# Mean nearest-neighbour distance, band gap, formation energy and bulk modulus of crystals of three elements

In the table that follows, each of 12 crystals of three elements is listed with its mean nearest-neighbour distance, band gap, formation energy and bulk modulus, as calculated in VASP with rSCAN.

```
crystal,structure,mean nearest-neighbour distance (Å),band gap (eV),formation energy (eV/atom),bulk modulus (GPa)
HfSiC2,P3m1,1.9434,1.5,-0.2040,175.0
HfPbO3,cubic perovskite,2.2278,2.9,-2.8378,185.3
Ti3AuC,Pm-3m,2.2535,0.0,-0.7385,184.2
YScN2,P4/mmm,2.3529,0.4,-2.0368,188.9
Si4GeSn,I-4m2,2.4187,0.4,0.1046,80.6
Al4SbAs3,P-43m,2.4988,1.1,-0.5189,69.6
TiPtGe,half-Heusler,2.5758,1.1,-0.9577,171.1
HfPtSi,half-Heusler,2.6250,1.5,-1.1101,176.0
HfPtGe,half-Heusler,2.6537,1.3,-1.0706,166.0
Ge4Se3S,Pm-3m,2.7844,0.0,-0.1373,64.4
Sn3TeSe2,P-3m1,3.0431,0.0,-0.3604,50.3
Pb2TeS,P4/mmm,3.1376,0.3,-0.5014,49.5
```

There is a general tendency for the bulk modulus to be lower in crystals whose mean nearest-neighbour distance is larger, even if not every pair follows it. YScN2 and HfSiC2 go against this tendency. YScN2 has the larger mean nearest-neighbour distance (2.3529 Å against 1.9434 Å), yet its bulk modulus is higher: 188.9 GPa against 175.0 GPa. If we split the table, the 4 crystals that contain hafnium come to a mean bulk modulus of 175.6 GPa, and the remaining ones to 107.3 GPa. The bulk modulus ranges from 49.5 GPa for Pb2TeS up to 188.9 GPa for YScN2.